**Change in volume per atom and distance to the site's neighbours for a set of carbon-doped crystals: calculated values**

Listed below are 18 carbon-doped crystals together with their change in volume per atom and distance to the site's neighbours. Each value is the result of a PET-OMAD-S calculation performed in UPET.

```
crystal   crystal structure                                                               defect  change in volume (%)  mean distance to neighbours (Å)
K4PCl                  R-3m                                            C-doped, cell of 24 atoms                -2.900                             3.07
In3AsP2               P-3m1                                            C-doped, cell of 24 atoms                -2.418                             2.46
Nb4As3P                  Cm                                            C-doped, cell of 48 atoms                -1.000                             2.36
YScInN3                Imm2                                            C-doped, cell of 30 atoms                 0.973                             2.34
MoP                 WC type                                            C-doped, cell of 36 atoms                -1.437                             2.32
HfWN2                 P-6m2                                            C-doped, cell of 36 atoms                 0.156                             2.25
HfN               rock salt                                            C-doped, cell of 32 atoms                 0.469                             2.23
LuH2               fluorite                                            C-doped, cell of 24 atoms                 1.847                             2.15
Si2GeSn                 R3m                                            C-doped, cell of 28 atoms                -4.249                             2.14
InB2As2P               P3m1                                            C-doped, cell of 24 atoms                -0.028                             2.13
TiN                  I4/mmm  C-doped, −0.75% biaxial strain in the (001) plane, cell of 32 atoms                 0.193                             2.07
WN                 wurtzite                                            C-doped, cell of 36 atoms                 0.769                             2.05
GaAlP2                P-4m2                                            C-doped, cell of 32 atoms                -3.100                             2.01
SiGe                     Cm                                            C-doped, cell of 32 atoms                -4.263                             2.01
V3GeN                  Cmcm                                            C-doped, cell of 30 atoms                 0.268                             2.00
V3Ga3N8                 P-6                                            C-doped, cell of 28 atoms                 0.565                             1.90
MoB2                   R-3m                                            C-doped, cell of 24 atoms                -0.793                             1.77
WB2                P6_3/mmc                                            C-doped, cell of 24 atoms                -0.842                             1.75
```

The distance to the site's neighbours and the change in volume per atom do not appear to be related in any systematic way here. For the 3 crystals that contain germanium, the change in volume per atom averages -2.748 %. The corresponding figure for the other crystals is -0.503 %.